Calculations with LDA in SIESTA were carried out for 11 crystals of space group Pmmm that contain ruthenium. The table lists the resulting formation energy and lattice parameter a.

<table>
<tr><th>crystal</th><th>formation energy (eV/atom)</th><th>a (Å)</th></tr>
<tr><td>Ru3W</td><td>0.07</td><td>2.702</td></tr>
<tr><td>Al3CoRu2</td><td>−0.65</td><td>2.938</td></tr>
<tr><td>Al3RhRu2</td><td>−0.82</td><td>2.957</td></tr>
<tr><td>Al3NiRu2</td><td>−0.72</td><td>2.986</td></tr>
<tr><td>Ru3WO8</td><td>−1.72</td><td>3.021</td></tr>
<tr><td>Hf2TiRuN4</td><td>−1.79</td><td>3.120</td></tr>
<tr><td>TaCoAgRu</td><td>0.04</td><td>3.531</td></tr>
<tr><td>TaCoNiRu</td><td>−0.30</td><td>3.625</td></tr>
<tr><td>TaCoRhRu</td><td>−0.36</td><td>3.712</td></tr>
<tr><td>TaCoIrRu</td><td>−0.42</td><td>3.736</td></tr>
<tr><td>Co3RuSi8</td><td>−0.51</td><td>3.758</td></tr>
</table>

Co3RuSi8 came out with the largest lattice parameter a, 3.758 Å. At the other end, Ru3W gave 2.702 Å. Sorting the entries by lattice parameter a did not bring any order into the formation energy.

These calculations did not establish whether every crystal listed could be made. Some of them existed only on paper.